**Formation energy and minimum optical phonon frequency of crystals that contain antimony**

8 crystals that contain antimony, formation energy and minimum optical phonon frequency. All values calculated with TPSS in VASP 6.6.1.

| crystal | structure | formation energy (eV/atom) | min. optical phonon at Γ (cm⁻¹) |
|---|---|---|---|
| TaFeSb | half-Heusler | -0.2503 | 183.75 |
| Al4SbAs3 | P-43m | -0.3715 | 83.20 |
| Al2SbAs | P-4m2 | -0.2751 | 78.59 |
| AlGaSbP | Pmm2 | -0.2550 | 59.97 |
| Al2SbAs | R3m | -0.2680 | 58.67 |
| AlSb | wurtzite | -0.1257 | 47.02 |
| In3SbP2 | I-4m2 | -0.1114 | 41.98 |
| BaSb2 | P6/mmm | -0.7198 | -63.43 |

For these crystals, minimum optical phonon frequency and formation energy are not related in any evident way. The highest minimum optical phonon frequency belongs to TaFeSb, at 183.75 cm⁻¹. The lowest belongs to BaSb2, at -63.43 cm⁻¹. Sign convention: imaginary phonon frequencies are reported as negative. Their presence marks the structure as unstable in this form.